Density, mean nearest-neighbour distance, minimum direct gap and formation energy of crystals of two elements

This table gives calculated density, mean nearest-neighbour distance, minimum direct gap and formation energy for 12 crystals of two elements. The calculations used PBE+D3 and were run in SIESTA 5.4.2.

```
crystal	density (g/cm³)	mean nearest-neighbour distance (Å)	minimum direct gap (eV)	formation energy (eV/atom)
P2O5 (Fdd2)	2.70	1.5322	5.22	-1.8057
BeO (wurtzite)	3.00	1.6500	7.50	-2.7903
As2O5 (Fdd2)	3.60	1.7121	1.81	-0.7301
SiO2 (I4_1/amd)	3.78	1.7679	6.43	-2.6649
BeSe (wurtzite)	4.25	2.2339	4.64	-0.7090
GaP (wurtzite)	4.01	2.3805	1.37	-0.4293
BeTe (wurtzite)	5.09	2.4356	3.39	-0.2004
InS (R3m)	4.50	2.5615	0.66	-0.6362
GaTe (P6_3mc)	5.17	2.5848	0.40	-0.3731
InSe (R3m)	5.25	2.6931	0.20	-0.5800
CsF (rock salt)	4.60	3.0160	5.72	-2.9769
BiI3 (R-3)	5.86	3.1038	2.34	-1.0045
```

The largest minimum direct gap belongs to BeO (7.50 eV), the smallest minimum direct gap to InSe (0.20 eV). Ordering the crystals by rising formation energy puts them roughly in order of falling minimum direct gap. BeTe and InS go against this. BeTe has the higher formation energy (-0.2004 eV/atom against -0.6362 eV/atom), yet its minimum direct gap is larger (3.39 eV against 0.66 eV).